### Minimum direct gap, effective electron mass and mean nearest-neighbour distance of crystals that contain strontium

Using VASP with MS-PBEl, we computed the minimum direct gap, effective electron mass and mean nearest-neighbour distance of 6 crystals that contain strontium, and the table reports the results.

\begin{tabular}{lrrr}
\hline
crystal & minimum direct gap (eV) & electron mass (mₑ) & mean nearest-neighbour distance (Å) \\
\hline
SrMoTeO6 (P312) & 1.4 & 2.17 & 2.0408 \\
Sr2CuAuO4 (C2/m) & 1.5 & 1.60 & 2.1038 \\
Sr2LiAuO4 (P4/mmm) & 1.7 & 1.02 & 2.1895 \\
SrBi2O6 (P-31m) & 1.7 & 0.42 & 2.1905 \\
Sr2AgAuO4 (C2/m) & 1.8 & 1.24 & 2.1816 \\
NaSr2AuO4 (P4/mmm) & 1.9 & 0.66 & 2.2164 \\
\hline
\end{tabular}

Crystals with a larger effective electron mass tend to have a smaller mean nearest-neighbour distance, although the trend is not strict. NaSr2AuO4 runs against this trend. Its effective electron mass is larger than that of SrBi2O6 (0.66 mₑ against 0.42 mₑ), yet its mean nearest-neighbour distance is larger (2.2164 Å against 2.1905 Å). The values of the effective electron mass span a range between SrBi2O6, at 0.42 mₑ, and SrMoTeO6, at 2.17 mₑ.